## Crystals of space group Amm2 that contain selenium and their formation energy, effective electron mass and band gap

The table below holds 6 crystals of space group Amm2 that contain selenium. Its columns give the formation energy, effective electron mass and band gap. The values come from calculations with PBE in GPAW. The mean atomic mass is not a calculated result. It follows directly from the formula.

```
crystal        formation energy (eV/atom)  electron mass (mₑ)  band gap (eV)  mean atomic mass (u)
Mg2Zn2SeS3                         -1.074                0.20            2.1                  44.3
Cs2Y2Cd2TeSe5                      -1.333                0.25            1.9                  99.2
Cs2Y2Cd2Te5Se                      -1.155                0.35            1.5                 115.5
La4Se3S2O2                         -2.143                0.42            1.0                  80.8
Ga4Au4TeSe6S                       -0.218                0.50            0.6                 106.3
Ga4Tl4Te6SeS                       -0.413                0.52            0.5                 123.3
```

In this table, the effective electron mass and the band gap give exactly opposite rankings. The largest effective electron mass in the table is that of Ga4Tl4Te6SeS. The smallest is that of Mg2Zn2SeS3.